# Calculated longitudinal speed of sound and Poisson's ratio for crystals that contain indium

We calculated the longitudinal speed of sound and Poisson's ratio of 14 crystals that contain indium with PBEsol in the unnamed code, and the table collects the results.

| crystal | longitudinal speed of sound (km/s) | Poisson's ratio |
|---|---|---|
| AlInBSb3 (Imm2) | 4.2 | 0.295 |
| GaInSb2 (R-3m) | 3.4 | 0.378 |
| GaIn5SbP5 (Pmm2) | 4.6 | 0.295 |
| Al2In2BiAs3 (Amm2) | 4.1 | 0.293 |
| ScIn3N4 (Pm-3m) | 6.6 | 0.255 |
| Ga3InSb2P2 (Cm) | 4.6 | 0.260 |
| Mg2AlIn (P2/m) | 4.6 | 0.311 |
| AlInP2 (I-42d) | 5.9 | 0.284 |
| In2TeSe (P4/mmm) | 3.5 | 0.303 |
| InAg2Au (P3m1) | 3.4 | 0.389 |
| AlGaInSb3 (P6_3mc) | 3.9 | 0.284 |
| Ga2InN3 (P-3m1) | 6.9 | 0.257 |
| In4PN3 (P-43m) | 5.1 | 0.331 |
| Al5InP6 (Pmm2) | 7.0 | 0.279 |

Comparing any two crystals, the one with the higher longitudinal speed of sound usually has the lower Poisson's ratio. For In4PN3 and AlGaInSb3, the longitudinal speed of sound is 5.1 km/s and 3.9 km/s, and the Poisson's ratio is 0.331 and 0.284. Here the crystal with the higher longitudinal speed of sound has the higher Poisson's ratio, against the tendency. Averaged over the 3 crystals that contain nitrogen, the longitudinal speed of sound is 6.2 km/s. For the remaining crystals the mean is 4.5 km/s.

Some of the crystals here exist only on paper. Calculations of this type do not decide whether they can be made.